Band gap, lattice parameter a and density in a set of crystals of space group I-4

All 6 crystals of space group I-4 in the table were run with r2SCAN0 in the unnamed code, and the columns give band gap, lattice parameter a and density.

| crystal | band gap (eV) | a (Å) | density (g/cm³) |
|---|---|---|---|
| SrCaTiPtO6 | 3.7 | 5.4240 | 6.7 |
| LaYV2O8 | 5.7 | 5.0861 | 5.1 |
| ZnCuAgSnS4 | 2.2 | 5.4788 | 4.7 |
| ZnCuAgGeS4 | 2.6 | 5.3364 | 4.5 |
| TiZnCuAgS4 | 2.6 | 5.4464 | 4.2 |
| ZnCuAgSiS4 | 3.4 | 5.2762 | 4.2 |

For LaYV2O8 the lattice parameter a is 5.0861 Å, the smallest in the set, whereas ZnCuAgSnS4 reaches 5.4788 Å, the largest. There is a tendency for lattice parameter a and band gap to move in opposite directions: where the lattice parameter a is larger, the band gap is usually smaller. Against the tendency, SrCaTiPtO6 and ZnCuAgGeS4 stand the other way round in band gap: SrCaTiPtO6 has the larger lattice parameter a (5.4240 Å vs. 5.3364 Å), but a band gap of 3.7 eV, which is larger than 2.6 eV.